For a first look at point defects in crystals that contain aluminium, the table shows the change in volume per atom and distance to the site's neighbours of 10 of them, as calculated with SevenNet-l3i5 in SevenNet.

```
crystal    crystal structure                      defect  change in volume (%)  mean distance to neighbours (Å)
GaAlN2                    Cm  Ge-doped, cell of 32 atoms                   0.5                             1.94
LiAlO2              P4_12_12                     6.25% N                   1.6                             2.03
Sc4AlN5                 R-3m                    8.33% Zr                   0.8                             2.24
ScAl2P3                P-6m2   C-doped, cell of 24 atoms                  −3.7                             2.27
AlGaInP3                P3m1  Si-doped, cell of 36 atoms                  −0.6                             2.31
Sc3Al2N5                C2/m  Si-doped, cell of 30 atoms                   6.7                             2.44
Al2Cu                 I4/mcm                       25% V                   2.8                             2.56
Al2InAsP2               P3m1                    11.1% Cd                  −0.3                             2.57
Al7As3P4                 R3m                      25% Sn                   5.2                             2.67
Al4Ag3                I4/mmm                    16.7% Au                   0.5                             2.97
```

Knowing the distance to the site's neighbours of a crystal here does not tell you much about its change in volume per atom.